# Worked example on crystals that contain hafnium: band gap, minimum optical phonon frequency and mean nearest-neighbour distance

For this exercise, the band gap, minimum optical phonon frequency and mean nearest-neighbour distance of 8 crystals that contain hafnium were calculated with optB86b-vdW, using VASP, and collected in the table below.

| crystal | structure | band gap (eV) | min. optical phonon at Γ (cm⁻¹) | mean nearest-neighbour distance (Å) |
|---|---|---|---|---|
| ZrHfO4 | P-4m2 | 4.260 | 89.87 | 2.074 |
| HfO2 | rutile | 3.914 | 95.69 | 2.084 |
| ZrHfN2 | P-6m2 | 0.000 | 155.27 | 2.269 |
| HfNiSi | half-Heusler | 0.686 | 240.92 | 2.492 |
| ZrHfSe4 | P-4m2 | 0.260 | -43.78 | 2.673 |
| HfSe2 | CdI2 type | 0.349 | 93.97 | 2.674 |
| HfMo2 | cubic Laves | 0.000 | 140.17 | 2.813 |
| HfW2 | cubic Laves | 0.000 | 130.47 | 2.828 |

Crystals with a larger mean nearest-neighbour distance mostly had a smaller band gap, though the tendency was not strict. Comparing HfSe2 with ZrHfN2 gave a counterexample. The mean nearest-neighbour distance of HfSe2, 2.674 Å, was larger than that of ZrHfN2, 2.269 Å, whereas its band gap, 0.349 eV, was larger than the 0.000 eV found for ZrHfN2. Some phonon frequencies in the table were given with a minus sign. By convention this marked them as imaginary, and an imaginary frequency showed that the structure was not stable in this form.